The table we put together listed the mean nearest-neighbour distance and density of states near the Fermi level of 10 crystals of space group P4mm, all calculated with PBE+D3(BJ) in VASP 6.6.1.

```
crystal    mean nearest-neighbour distance (Å)  DOS within 0.2 eV of the Fermi level (states/eV per atom)
InCuO2                                  2.0742                                                       0.30
ZnAlCd                                  2.6761                                                       0.28
ZnCuSn2O4                               2.0538                                                       0.23
Al2BiSb                                 2.7998                                                       0.19
MgCuO2                                  1.9955                                                       0.18
CuSbCl2F2                               2.2996                                                       0.12
CuSbBr2F2                               2.3698                                                       0.12
AgPO2                                   1.9435                                                       0.12
CuSbI2F2                                2.4308                                                       0.10
CdSn3O4                                 2.2118                                                       0.07
```

- We looked for a link between mean nearest-neighbour distance and density of states near the Fermi level and, for these crystals, did not find a clear one.
- Averaged over the 3 crystals that contain fluorine, the density of states near the Fermi level came to 0.11 states/eV per atom, and over the rest to 0.20 states/eV per atom.
- For density of states near the Fermi level, the range ran from 0.07 states/eV per atom for CdSn3O4 up to 0.30 states/eV per atom for InCuO2.